# Crystals that contain platinum and their calculated mean nearest-neighbour distance, bulk modulus and shear modulus

Below are calculated values of the mean nearest-neighbour distance, bulk modulus and shear modulus for 16 crystals that contain platinum, obtained with LDA in SIESTA 5.4.2.

```
crystal             mean nearest-neighbour distance (Å)  bulk modulus (GPa)  shear modulus (GPa)
PtSn (CsCl type)                                   2.86              160.30                 13.7
In4Pt (Im-3m)                                      2.70               77.94                 29.8
NbNiPt (Imm2)                                      2.65              267.32                 91.9
PtW3 (Cu3Au type)                                  2.78              347.48                140.0
NiPt3 (Cu3Au type)                                 2.68              295.13                103.6
CoPtGe2 (P2_1)                                     2.39              150.89                 30.9
PtSnS4 (P2/m)                                      2.42               54.19                 35.1
PtSnSe2S2 (P2/m)                                   2.47               47.07                 28.0
PtSnS4 (P-3m1)                                     2.48               59.06                 34.1
PtS2 (Pa-3)                                        2.39              160.75                 46.5
Ni3Pt (Cu3Au type)                                 2.52              266.70                109.0
AlPtMo6 (Pm-3)                                     2.50              278.48                126.9
PtMoTe4 (P-6m2)                                    2.72               50.71                 29.7
PtTeSe (P3m1)                                      2.60               79.32                 36.8
PtSe2 (CdI2 type)                                  2.53               78.43                 40.4
PtSeS (P2_1/m)                                     2.42               75.17                 45.7
```

At one end of the range sits PtW3, whose shear modulus is 140.0 GPa, and at the other end sits PtSn, with 13.7 GPa. On the whole, crystals with a higher shear modulus also tend to have a higher bulk modulus, although the trend is not without exceptions. PtSnS4 (P2/m) and PtSn run against this tendency. Although the shear modulus of PtSnS4 (P2/m) is higher, 35.1 GPa as against 13.7 GPa, its bulk modulus (54.19 GPa) is lower than that of PtSn (160.30 GPa).